The band gap, lattice parameter c and mean nearest-neighbour distance of crystals of space group C2 that contain selenium

For 7 crystals of space group C2 that contain selenium we tabulate the band gap, lattice parameter c and mean nearest-neighbour distance. These are computed results, obtained with HSE06 using the unnamed code. We include the mean atomic mass for comparison, but it is derived from the formula rather than from the calculations.

\begin{tabular}{lrrrr}
\hline
crystal & band gap (eV) & mean atomic mass (u) & c (Å) & mean nearest-neighbour distance (Å) \\
\hline
In2CuAgTe2Se2 & 0.822 & 101.77 & 6.168 & 2.58 \\
ZnCd5Se6 & 0.886 & 91.77 & 4.166 & 2.62 \\
Ga2Ag2TeSe3 & 1.315 & 89.96 & 6.179 & 2.51 \\
ZnAu2SiSe2S2 & 1.509 & 88.68 & 5.651 & 2.29 \\
ZnAg2SiSe2S2 & 1.844 & 66.41 & 5.439 & 2.31 \\
Li2Al2Te3Se & 3.160 & 66.20 & 6.198 & 2.53 \\
ZnCu2SiSe2S2 & 2.048 & 55.33 & 5.397 & 2.25 \\
\hline
\end{tabular}

Of the crystals listed, Li2Al2Te3Se has the largest lattice parameter c (6.198 Å) and ZnCd5Se6 the smallest (4.166 Å). In this table there is no clear relation between the band gap and the lattice parameter c. Down the group, the lattice parameter c climbs steadily: ZnCu2SiSe2S2 5.397 Å, ZnAg2SiSe2S2 5.439 Å, ZnAu2SiSe2S2 5.651 Å. Of the crystals in the table, 3 contain tellurium. Their lattice parameter c averages 6.182 Å, against 5.163 Å for the others.